We calculated the density and mean nearest-neighbour distance of 11 crystals of space group P-43m that contain arsenic with PBE+D3(BJ), using CP2K 2026.2. The table collects the results. Unlike the other columns, the mean atomic mass is taken from the formula alone.

| crystal | density (g/cm³) | mean nearest-neighbour distance (Å) | mean atomic mass (u) |
|---|---|---|---|
| In4AsP3 | 4.9 | 2.58 | 78 |
| Ga3InAs4 | 5.3 | 2.50 | 78 |
| Al4Sb3As | 4.1 | 2.56 | 69 |
| In4Sb3As | 5.5 | 2.75 | 112 |
| GaIn3As4 | 5.4 | 2.56 | 89 |
| Ga4AsP3 | 4.4 | 2.38 | 56 |
| Ga4As3P | 5.0 | 2.42 | 67 |
| In4SbAs3 | 5.5 | 2.69 | 101 |
| In4As3P | 5.3 | 2.61 | 89 |
| Al4As3P | 3.4 | 2.41 | 45 |
| Ga4SbAs3 | 5.3 | 2.51 | 78 |

The mean nearest-neighbour distance ranges from 2.38 Å for Ga4AsP3 up to 2.75 Å for In4Sb3As. Crystals with a higher mean atomic mass mostly have a larger mean nearest-neighbour distance too. Compare Ga3InAs4 and Al4Sb3As. The mean atomic mass of Ga3InAs4 is higher, 78 u against 69 u, but its mean nearest-neighbour distance is smaller: 2.50 Å against 2.56 Å. Al4As3P 2.41 Å, Ga4As3P 2.42 Å, In4As3P 2.61 Å. Going down the group, the mean nearest-neighbour distance rises at each step.